Calculated maximum zone-centre phonon frequency without LO shift and effective hole mass of crystals of space group R-3m

For 6 crystals of space group R-3m, we calculated the maximum zone-centre phonon frequency without LO shift and effective hole mass with HSE06 as implemented in VASP.

| crystal | max. phonon at Γ, no LO shift (cm⁻¹) | hole mass (mₑ) |
|---|---|---|
| LaCuO2 | 650 | 2.98 |
| MgHgS2 | 393 | 0.94 |
| ZnSiN2 | 770 | 0.63 |
| ZnGeN2 | 682 | 0.60 |
| HfZnN2 | 659 | 0.56 |
| ScInS2 | 321 | 0.29 |

We find no clear link between the maximum zone-centre phonon frequency without LO shift and the effective hole mass in this set. Across the table, the effective hole mass spans from 0.29 mₑ for ScInS2 up to 2.98 mₑ for LaCuO2.